### Crystals that contain carbon: bulk modulus, estimated Vickers hardness and transverse speed of sound

All 18 crystals that contain carbon in the table were run through tblite 0.8.0 with GFN1-xTB to obtain their bulk modulus, estimated Vickers hardness and transverse speed of sound.

| crystal | bulk modulus (GPa) | estimated Vickers hardness (GPa) | transverse speed of sound (km/s) |
|---|---|---|---|
| Si6SnC (R3m) | 98 | 4.7 | 3.16 |
| SiC5 (P-3m1) | 361 | 41.5 | 9.05 |
| Si5SnC6 (C2) | 195 | 18.6 | 5.56 |
| Si2Ge5C (P-42m) | 85 | 5.7 | 2.95 |
| Ge5Sn2C (R3m) | 71 | 3.5 | 2.04 |
| SiGe7Sn2C10 (C2) | 166 | 15.4 | 4.13 |
| Ge5Sn2C (P3m1) | 74 | 2.2 | 1.62 |
| GeC (P3m1) | 160 | 16.4 | 4.38 |
| Si8GeC (Imm2) | 101 | 7.7 | 4.41 |
| Si3GeC4 (P-43m) | 194 | 19.7 | 5.94 |
| SiC4 (R-3m) | 335 | 36.8 | 8.61 |
| Si4GeC5 (R3m) | 196 | 19.6 | 6.05 |
| Ge3C (R3m) | 93 | 4.4 | 2.37 |
| GeC (P6_3mc) | 160 | 16.4 | 4.39 |
| Si5Ge2Sn2C (Cm) | 88 | 5.4 | 2.93 |
| Ge3C (P3m1) | 95 | 4.8 | 2.48 |
| GeC7 (P-43m) | 383 | 42.4 | 7.85 |
| Si4SnC5 (I-4) | 193 | 18.2 | 5.37 |

Range of bulk modulus: from 71 GPa for Ge5Sn2C (R3m) up to 383 GPa for GeC7. Sorting by transverse speed of sound roughly sorts by bulk modulus as well, with a higher transverse speed of sound usually meaning a higher bulk modulus. An exception is Si8GeC against SiGe7Sn2C10. Its transverse speed of sound is higher (4.41 km/s against 4.13 km/s), yet its bulk modulus is lower (101 GPa against 166 GPa). One more exception: Si2Ge5C has a higher transverse speed of sound than Ge3C (R3m) (2.95 km/s against 2.37 km/s), and yet its bulk modulus of 85 GPa is lower than Ge3C (R3m)'s 93 GPa. Averaged over the 13 crystals that contain germanium, the bulk modulus is 144 GPa. The remaining crystals average 236 GPa.